### Table of formation energies for crystals that contain chlorine

Listed are 19 crystals that contain chlorine with their formation energies, as calculated by PBEsol in ABINIT. Unlike the other values, the mean atomic mass was not calculated but taken from the formula.

```
crystal               mean atomic mass (u)  formation energy (eV/atom)
NaCl (rock salt)                        29                       -1.86
Sr4Mg2P3Cl3 (C2/m)                      50                       -1.35
Ba2Sr2Mg2P3Cl3 (Cm)                     58                       -1.36
SnSbCl (P3m1)                           92                       -0.18
K3Mo2ClO7 (P6_3/mmc)                    35                       -2.08
Ba4I2BrClF4 (I4mm)                      83                       -3.11
KAgCl2 (Cm)                             54                       -1.11
RbBr2Cl (P4/mmm)                        70                       -1.11
NaAgCl2 (R3m)                           50                       -1.08
Cs2ScTlCl6 (Fm-3m)                      73                       -1.96
CsPbIBrCl (Pmmm)                       116                       -1.37
CsRbSnCl6 (F-43m)                       61                       -1.59
KH2ClO (Cmcm)                           19                       -1.45
LiClO3 (Pnma)                           18                       -0.77
Ba3SrMg2P3Cl3 (Cm)                      62                       -1.38
KClO3 (Pnma)                            25                       -0.84
CsSnBrCl2 (P4/mmm)                      80                       -1.45
LiAgCl2 (R3m)                           46                       -1.14
CsRbSnCl6 (R-3m)                        61                       -1.59
```

At the ends of the range of the formation energy stand SnSbCl (-0.18 eV/atom) and Ba4I2BrClF4 (-3.11 eV/atom). No clear relation between the mean atomic mass and the formation energy is found in this table. If the table is divided, the 3 crystals that contain barium give a mean formation energy of -1.95 eV/atom, and the others give -1.31 eV/atom.